Density and volume per atom computed for crystals that contain rubidium

The table below lists the density and volume per atom of 6 crystals that contain rubidium, calculated with PET-OMat-S+D3(BJ) in UPET 0.3.1. Note on the columns: the mean atomic mass is obtained from the formula, not from the calculations.

```
crystal              mean atomic mass (u)  density (g/cm³)  volume per atom (Å³)
Rb2Pd3Se4 (Fddd)                    89.56            5.681                  26.2
CsRbGa2BrCl5 (Imm2)                 61.50            3.499                  29.2
CsRbPb2Cl6 (P4/mmm)                 84.55            3.885                  36.1
CsRbSn2Br6 (P4/mmm)                 93.52            3.961                  39.2
CsRbPb2Br6 (P4/mmm)                111.22            4.463                  41.4
CsRbPb2I6 (P4/mmm)                 139.42            4.662                  49.7
```

The density and the mean atomic mass tend to rise together: where the density is higher, the mean atomic mass is usually higher too. Compare Rb2Pd3Se4 and CsRbPb2Br6: the density is 5.681 g/cm³ for Rb2Pd3Se4 and 4.463 g/cm³ for CsRbPb2Br6, so Rb2Pd3Se4 has the higher density. Its mean atomic mass, however, is lower: 89.56 u against 111.22 u. CsRbPb2Br6 is less dense than Rb2Pd3Se4 even though its atoms are heavier. The reason is the volume per atom, 41.4 Å³ for CsRbPb2Br6 and 26.2 Å³ for Rb2Pd3Se4. Since density is mass over volume per atom, the larger volume decides the comparison. Consider CsRbPb2Cl6 3.885 g/cm³, CsRbPb2Br6 4.463 g/cm³, CsRbPb2I6 4.662 g/cm³. Only one element is exchanged, each time for the next one down the group, and the density rises every time. Of all entries, Rb2Pd3Se4 has the highest density (5.681 g/cm³) and CsRbGa2BrCl5 the lowest (3.499 g/cm³).